**Calculation record: distance to the site's neighbours, maximum atomic spin moment, gap between filled and empty levels and change in volume per atom of point defects in crystals that contain oxygen**

For 9 point defects in crystals that contain oxygen, the distance to the site's neighbours, maximum atomic spin moment, gap between filled and empty levels and change in volume per atom were calculated with r2SCAN, using VASP, and are listed below.

<table>
<tr><th>crystal</th><th>crystal structure</th><th>defect</th><th>mean distance to neighbours (Å)</th><th>max. spin moment of an atom (μB)</th><th>gap between filled and empty levels (eV)</th><th>change in volume (%)</th></tr>
<tr><td>BeO</td><td>wurtzite</td><td>6.25% P</td><td>2.00</td><td>0.349</td><td>1.12</td><td>7.0</td></tr>
<tr><td>SiGeO4</td><td>Cmmm</td><td>25% N, +1% biaxial strain in the (001) plane</td><td>1.87</td><td>0.623</td><td>1.36</td><td>2.2</td></tr>
<tr><td>Mg2SiO4</td><td>Cmc2_1</td><td>B-doped, cell of 42 atoms</td><td>2.04</td><td>0.542</td><td>1.33</td><td>2.0</td></tr>
<tr><td>KNO3</td><td>R3m</td><td>Ba-doped, cell of 35 atoms</td><td>2.79</td><td>0.125</td><td>0.00</td><td>0.7</td></tr>
<tr><td>Li3TaO4</td><td>I-43m</td><td>Mg-doped, cell of 32 atoms</td><td>2.09</td><td>0.316</td><td>0.13</td><td>0.7</td></tr>
<tr><td>MgZn2CdO4</td><td>Pm</td><td>6.25% N</td><td>2.08</td><td>0.507</td><td>1.00</td><td>0.3</td></tr>
<tr><td>Ta2O5</td><td>Cmmm</td><td>10% H</td><td>1.92</td><td>0.300</td><td>0.00</td><td>−0.3</td></tr>
<tr><td>WO3</td><td>P4/nmm</td><td>12.5% Fe</td><td>1.80</td><td>1.942</td><td>0.00</td><td>−2.0</td></tr>
<tr><td>NaNO3</td><td>R-3c</td><td>Zn-doped, cell of 40 atoms</td><td>2.14</td><td>0.084</td><td>0.09</td><td>−3.0</td></tr>
</table>

In most cases, a larger change in volume per atom goes with a larger gap between filled and empty levels. Ba-doped KNO3 and Zn-doped NaNO3 depart from this tendency. The change in volume per atom of Ba-doped KNO3 is larger (0.7 % against −3.0 %), but its gap between filled and empty levels is smaller (0.00 eV against 0.09 eV).